Here we have 11 crystals of space group Pmm2. For each one, the mean nearest-neighbour distance, density and Debye temperature were calculated with SevenNet-l3i5 in SevenNet 0.13.0.

\begin{tabular}{lrrr}
\hline
crystal & mean nearest-neighbour distance (Å) & density (g/cm³) & elastic Debye temperature (K) \\
\hline
Si7C & 2.15 & 2.45 & 558.8 \\
BaCaHf2O6 & 2.17 & 7.26 & 439.6 \\
KLaHf2O6 & 2.19 & 7.41 & 438.8 \\
CoNiSiGe & 2.35 & 7.36 & 362.4 \\
Si7Ge & 2.38 & 2.69 & 499.7 \\
Zn4Te3S & 2.53 & 5.19 & 219.2 \\
TaWMo2As4 & 2.56 & 10.60 & 291.5 \\
Al2In2Sb3P & 2.62 & 4.64 & 221.3 \\
In4SbAsP2 & 2.65 & 5.03 & 231.5 \\
MnCoPd3Pt3 & 2.74 & 14.11 & 311.5 \\
Ba5SrGaBiO2 & 2.94 & 5.42 & 158.4 \\
\hline
\end{tabular}

The Debye temperature and the mean nearest-neighbour distance tend to go opposite ways. A higher Debye temperature usually comes with a smaller mean nearest-neighbour distance. There can be exceptions. Not every pair follows this. For MnCoPd3Pt3, the Debye temperature is 311.5 K, above the 219.2 K of Zn4Te3S. But the mean nearest-neighbour distance of MnCoPd3Pt3 is 2.74 Å, which is larger than the 2.53 Å of Zn4Te3S. Now split the table. 3 crystals contain silicon. Their mean Debye temperature is 473.6 K. The others average 289.0 K. In the table, Si7C has the highest Debye temperature. That value is 558.8 K. At the other end sits Ba5SrGaBiO2, with 158.4 K.